### Table of minimum direct gaps for crystals that contain arsenic

The table lists minimum direct gaps for 14 crystals that contain arsenic, calculated at the HSE06@PBE level with GPAW. Structures used here come from an earlier relaxation with LDA. The mean atomic mass is not a calculated result but follows from the formula. Whether all of these crystals can be made is beyond what such calculations show. A few exist only as computed structures.

| crystal | structure | mean atomic mass (u) | minimum direct gap (eV) |
|---|---|---|---|
| Al2AsP | Pmn2_1 | 40.0 | 2.04 |
| Al3As2P | P3m1 | 43.6 | 2.91 |
| Al6As5P | P3m1 | 47.3 | 2.90 |
| Ga2AsP | R3m | 61.3 | 1.99 |
| In2BAsP2 | Imm2 | 62.9 | 1.42 |
| Zn4Si3GeAs8 | P-4 | 63.6 | 1.65 |
| AlIn2AsP2 | Imm2 | 65.6 | 1.94 |
| Al2InAs3 | I-4m2 | 65.6 | 1.94 |
| Al3In3As5P | P3m1 | 69.2 | 1.37 |
| In7BAs2P6 | Pm | 71.9 | 0.86 |
| BaCa2As2 | P-3m1 | 73.5 | 2.22 |
| GaIn7As2P6 | Pm | 75.6 | 1.30 |
| In3AsP2 | Imm2 | 80.2 | 1.09 |
| Al2InSb2As | I-4m2 | 81.2 | 1.09 |

The minimum direct gaps span 0.86 eV (In7BAs2P6) to 2.91 eV (Al3As2P). Where the mean atomic mass is higher, the minimum direct gap is mostly smaller. The tendency does not hold for BaCa2As2 and In2BAsP2. With a higher mean atomic mass (73.5 u against 62.9 u), BaCa2As2 still has a larger minimum direct gap (2.22 eV against 1.42 eV). Averaged over the 8 crystals that contain indium, the minimum direct gap is 1.38 eV, compared with 2.29 eV for the rest.